The table lists elastic constant C11 and mean nearest-neighbour distance for 7 crystals that contain bromine, all calculated with LDA in the unnamed plane-wave code.

\begin{tabular}{lrrr}
\hline
crystal & structure & C11 (GPa) & mean nearest-neighbour distance (Å) \\
\hline
Cs2GeI5Br & I4mm & 31 & 2.93 \\
Cs2TiI5Br & I4mm & 30 & 2.92 \\
Na2BrCl & R-3m & 49 & 2.79 \\
Au2BrCl & R-3m & 90 & 2.72 \\
Ag2BrCl & R-3m & 81 & 2.72 \\
Li2BrCl & R-3m & 69 & 2.55 \\
Cu2BrCl & R-3m & 104 & 2.51 \\
\hline
\end{tabular}

The mean nearest-neighbour distance ranged from 2.51 Å for Cu2BrCl to 2.93 Å for Cs2GeI5Br. On the whole, a larger mean nearest-neighbour distance went with a lower elastic constant C11 in this table. Au2BrCl and Li2BrCl did not fit the tendency. Au2BrCl had the larger mean nearest-neighbour distance, 2.72 Å against 2.55 Å, and still the higher elastic constant C11, 90 GPa against 69 GPa.